Crystals of two elements: bulk moduli

Below are bulk moduli for 14 crystals of two elements. They come from calculations with revPBE, carried out in the unnamed code. Unlike the other columns, the mean atomic mass is taken from the formula rather than calculated.

| crystal | structure | mean atomic mass (u) | bulk modulus (GPa) |
|---|---|---|---|
| PdIn | CsCl type | 110.6 | 99 |
| CoSb3 | skutterudite | 106.1 | 80 |
| ZnTe | zinc blende | 96.5 | 39 |
| CoSb | NiAs type | 90.3 | 126 |
| NiSb | NiAs type | 90.2 | 105 |
| PtAl2 | fluorite | 83.0 | 125 |
| PbF2 | fluorite | 81.7 | 59 |
| HfB2 | AlB2 type | 66.7 | 240 |
| CoAl | CsCl type | 43.0 | 171 |
| ZrB2 | AlB2 type | 37.6 | 231 |
| Ga2O3 | corundum | 37.5 | 188 |
| TiAl3 | I4/mmm | 32.2 | 102 |
| K2O | antifluorite | 31.4 | 23 |
| CaC6 | R-3m | 16.0 | 89 |

Knowing the bulk modulus of a crystal here says little about its mean atomic mass. The bulk modulus is highest for HfB2, with 240 GPa, and lowest for K2O, with 23 GPa.